### Computed ionisation energy, band gap and electron affinity for a set of films that contain oxygen

Using SIESTA with BLYP, I calculated the ionisation energy, band gap and electron affinity of 15 films that contain oxygen, and these are the values. All structures come from an earlier relaxation with PBE.

\begin{tabular}{lrrrrr}
\hline
crystal & crystal structure & film & ionisation energy (eV) & band gap (eV) & electron affinity (eV) \\
\hline
Li2ZrO3(010) & C2/c & 4.5 Å & 4.29 & 1.7 & 2.579 \\
MgV2O6(010) & C2/m & 3.5 Å & 7.05 & 2.4 & 4.680 \\
Lu2Si2O7(110) & C2/m & 10.7 Å & 6.24 & 4.1 & 2.125 \\
Al2O3(100) & C2/m & 5.8 Å & 6.82 & 4.4 & 2.462 \\
SiO2(110) & C222\_1 & 4.4 Å & 8.15 & 5.6 & 2.518 \\
TiSiO4(100) & Cmmm & 15.7 Å & 7.22 & 0.9 & 6.333 \\
ScAlGa2O6(100) & – & 12 Å, Sc at the surface & 6.27 & 3.4 & 2.907 \\
YAlO3(11-20) & R-3c & 5.3 Å & 5.92 & 4.1 & 1.820 \\
YTaO4(010) & C2/c & 5.5 Å & 6.72 & 4.0 & 2.718 \\
AlGaO3(100) & – & 12 Å, Al at the surface & 6.65 & 3.0 & 3.655 \\
AlGa2InO6(100) & – & 12 Å, In at the surface & 6.48 & 2.3 & 4.162 \\
MgAlGaO4(11-20) & R3m & 6.3 Å & 5.90 & 2.5 & 3.394 \\
LaAsO3(001) & P2\_1/m & 6.1 Å & 4.69 & 3.2 & 1.529 \\
TiGeO4(010) & Cmmm & 16.3 Å & 7.27 & 1.0 & 6.292 \\
Li2NbBiO6(11-20) & R-3 & 10.5 Å & 6.91 & 0.8 & 6.138 \\
\hline
\end{tabular}

Of all entries, TiSiO4(100) shows the largest electron affinity, at 6.333 eV, while the smallest electron affinity belongs to LaAsO3(001), at 1.529 eV. The band gap and the electron affinity tend to run against each other: a larger band gap mostly comes with a smaller electron affinity. An exception to this tendency: SiO2(110) has a band gap of 5.6 eV, above the 3.2 eV of LaAsO3(001), but its electron affinity (2.518 eV) is larger than that of LaAsO3(001) (1.529 eV). I also see the tendency broken for AlGaO3(100) against Li2ZrO3(010). With 3.0 eV, AlGaO3(100) has a larger band gap than Li2ZrO3(010) (1.7 eV), while its electron affinity (3.655 eV) is larger than that of Li2ZrO3(010) (2.579 eV).